### A table of gap between filled and empty levels, substitution energy, distance to the site's neighbours and change in volume per atom for silicon-doped crystals that contain sulfur

Here we look at 6 silicon-doped crystals that contain sulfur. For each of them the table gives the gap between filled and empty levels, substitution energy, distance to the site's neighbours and change in volume per atom, calculated with rVV10 in the unnamed code.

| crystal | crystal structure | defect | gap between filled and empty levels (eV) | substitution energy (eV) | mean distance to neighbours (Å) | change in volume (%) |
|---|---|---|---|---|---|---|
| Bi4Se3S3 | Pm | Si-doped, cell of 40 atoms | 0.00 | 1.020 | 2.8657 | 1.087 |
| GaIn3Se3S | P3m1 | Si-doped, cell of 32 atoms | 0.00 | 1.520 | 2.4863 | 0.045 |
| Sb2S3 | Pnma | Si-doped, cell of 40 atoms | 0.45 | 0.565 | 2.1911 | -0.415 |
| PdGeS3 | C2/m | Si-doped, cell of 30 atoms | 1.01 | -0.884 | 2.1694 | -0.636 |
| GeS2 | P4_2/nmc | Si-doped, cell of 24 atoms | 0.79 | -0.867 | 2.1815 | -0.785 |
| Bi2Te2S | R-3m | Si-doped, cell of 35 atoms | 0.00 | 1.434 | 2.9857 | -1.437 |

If we compare the gap between filled and empty levels with the distance to the site's neighbours, we see a general tendency for a larger gap between filled and empty levels to come with a smaller distance to the site's neighbours. These energies describe neutral defects, where any added or removed atoms are exchanged with the pure elements.